### Table of change in volume per atom and maximum gap near the Fermi level for point defects in crystals that contain oxygen

The following table collects the calculated change in volume per atom and maximum gap near the Fermi level of 9 point defects in crystals that contain oxygen. The calculations were carried out in Quantum ESPRESSO at the PBE level.

```
crystal,crystal structure,defect,change in volume (%),max. gap near the Fermi level (eV)
Cu2O,Cmme,"12.5% N, +2.4% biaxial strain in the (110) plane",-0.6,0.4
ZnO,wurtzite,"Cl-doped, cell of 36 atoms",3.8,0.7
Ga2O3,R-3c,25% Ge,4.6,1.2
HfTiGe2O8,Cmmm,"Sb-doped, cell of 24 atoms",3.8,1.2
YAlO3,P3m1,8.33% N,1.4,1.7
Al3GaO6,R3,16.7% Si,1.7,3.2
ZrHfO4,Cmmm,12.5% Ga,-0.9,3.5
HfO2,Pca2_1,12.5% Zr,0.2,4.2
Al2O3,R-3c,"Cl-doped, cell of 40 atoms",5.7,5.1
```

No systematic dependence of the change in volume per atom on the maximum gap near the Fermi level can be discerned among the crystals listed. Of all crystals listed, Cl-doped Al2O3 has the largest maximum gap near the Fermi level (5.1 eV) and Cu2O with 12.5% N the smallest (0.4 eV).